We used the unnamed code with PBE0 to calculate the minimum direct gaps of 11 crystals of three elements. The table shows what came out. The structures we used were relaxed beforehand with a different method, PBE+D3(BJ). The mean atomic mass in the table is not a calculated result, since it follows directly from the formula.

```
crystal         mean atomic mass (u)  minimum direct gap (eV)
GeSnF8 (C2/m)                     34                      6.5
WMoO4 (P-3m1)                     57                      2.6
MgHgI4 (P-4m2)                   122                      3.4
SiGeF8 (C2/m)                     25                      7.6
In2SeS (P-3m1)                    85                      2.0
GePbF8 (C2/m)                     43                      5.0
MgCdCl4 (C2/m)                    46                      6.3
SnSeS (P2/m)                      77                      2.3
WMoSe4 (P-3m1)                    99                      2.5
ZrPtSe4 (P2/m)                   100                      1.5
AgSbCl4 (C2/m)                    62                      3.6
```

When we compare the minimum direct gap with the mean atomic mass, we see that a larger minimum direct gap usually comes with a lower mean atomic mass. One case that goes against this is MgHgI4 compared with In2SeS. With a minimum direct gap of 3.4 eV against 2.0 eV, MgHgI4 has the larger minimum direct gap, but its mean atomic mass of 122 u is higher than the 85 u of In2SeS. The 3 crystals that contain germanium have a mean minimum direct gap of 6.4 eV, compared with 3.0 eV for the others.